## Substitution energy, maximum gap near the Fermi level and distance to the site's neighbours of zinc-doped crystals

For 9 zinc-doped crystals, we collect here the substitution energy, maximum gap near the Fermi level and distance to the site's neighbours as obtained from PBE calculations carried out in GPAW.

| crystal | crystal structure | defect | substitution energy (eV) | max. gap near the Fermi level (eV) | mean distance to neighbours (Å) |
|---|---|---|---|---|---|
| CdS | NiAs type | Zn-doped, cell of 36 atoms | 0.202 | 0.6 | 2.66 |
| Li2CdGeSe4 | I-42m | Zn-doped, cell of 40 atoms | -0.016 | 1.3 | 2.52 |
| GaCuSeS | I2_12_12_1 | Zn-doped, cell of 32 atoms | 0.233 | 0.4 | 2.41 |
| GaInCu2S4 | I-4 | Zn-doped, cell of 32 atoms | 0.293 | 0.2 | 2.39 |
| AlInP2 | R3m | Zn-doped, cell of 28 atoms | 0.535 | 1.3 | 2.38 |
| AlCuGe2P4 | I-4 | Zn-doped, cell of 32 atoms | 0.860 | 0.8 | 2.37 |
| AlInCu2S4 | I-4 | Zn-doped, cell of 32 atoms | 0.418 | 0.6 | 2.37 |
| Al4C3 | C2/m | Zn-doped, +1.2% biaxial strain in the (11-20) plane, cell of 28 atoms | 2.569 | 1.0 | 2.10 |
| BN | wurtzite | Zn-doped, cell of 48 atoms | 6.909 | 5.1 | 1.84 |

In terms of distance to the site's neighbours, the table spans from Zn-doped BN, at 1.84 Å, up to Zn-doped CdS, at 2.66 Å. Crystals with a higher substitution energy tend to have a smaller distance to the site's neighbours. Not every pair follows this pattern. Although Zn-doped CdS has a higher substitution energy than Zn-doped Li2CdGeSe4, 0.202 eV versus -0.016 eV, its distance to the site's neighbours of 2.66 Å is larger than that of Zn-doped Li2CdGeSe4, which is 2.52 Å. The mean distance to the site's neighbours is 2.46 Å among the 4 crystals that contain sulfur and 2.24 Å among the remaining ones.

The defects considered here are neutral, and their energies refer to atoms exchanged with the pure elements.